Computed values of bulk modulus, formation energy and effective electron mass for crystals that contain indium

The bulk modulus, formation energy and effective electron mass of 7 crystals that contain indium were calculated with PBE by means of the unnamed code. The values are reported in the table below.

| crystal | bulk modulus (GPa) | formation energy (eV/atom) | electron mass (mₑ) |
|---|---|---|---|
| AlInO3 (R3c) | 167.99 | -2.20 | 0.27 |
| GaInAg2O4 (P-6m2) | 118.56 | -1.08 | 0.28 |
| ScAl2InN4 (Pm) | 154.52 | -1.00 | 0.25 |
| InHO (Fddd) | 105.36 | -0.67 | 0.50 |
| Al2Ga3InN6 (Cm) | 168.36 | -0.62 | 0.19 |
| In8TeSeS6 (Cm) | 15.88 | -0.47 | 0.44 |
| InAu7O4 (C2/m) | 65.85 | -0.02 | 0.74 |

Of all entries, the effective electron mass of InAu7O4 is the largest, with 0.74 mₑ. The effective electron mass of Al2Ga3InN6 is the smallest, with 0.19 mₑ. Crystals with a higher bulk modulus tend to have a smaller effective electron mass. An exception is provided by AlInO3 and ScAl2InN4. The bulk modulus is higher for AlInO3, at 167.99 GPa compared with 154.52 GPa, yet the effective electron mass of AlInO3 is larger, at 0.27 mₑ compared with 0.25 mₑ. The mean effective electron mass is 0.24 mₑ among the 3 crystals that contain aluminium and 0.49 mₑ among the remaining ones.